**Crystals that contain cadmium: Young's modulus and mean nearest-neighbour distance**

These are calculated values, not measured ones: Young's modulus and mean nearest-neighbour distance for 10 crystals that contain cadmium, computed with MACE-MPA-0 using MACE.

```
crystal	structure	Young's modulus (GPa)	mean nearest-neighbour distance (Å)
CdHg2Se2S	Imm2	35.4	2.64
Cd4SeS3	P-43m	37.9	2.60
ZnCd2Se3	P3m1	40.8	2.59
Mg3Cd5SeS7	P3m1	41.3	2.53
K4ZnCd3O6	P1	51.3	2.28
MgZn2CdO4	P1	73.2	2.00
La2MnCdO6	R3	104.8	2.07
Ga4CdCuO8	F-43m	134.2	2.03
MgCd3O4	Pm-3m	135.9	2.34
ZnCdSiGeO6	Pc	267.6	1.90
```

The mean nearest-neighbour distance and the Young's modulus tend to move in opposite directions in this table. MgCd3O4 has a larger mean nearest-neighbour distance than MgZn2CdO4 (2.34 Å vs. 2.00 Å), yet the Young's modulus of MgCd3O4 is higher: 135.9 GPa vs. 73.2 GPa. The mean nearest-neighbour distance ranges from 1.90 Å for ZnCdSiGeO6 up to 2.64 Å for CdHg2Se2S.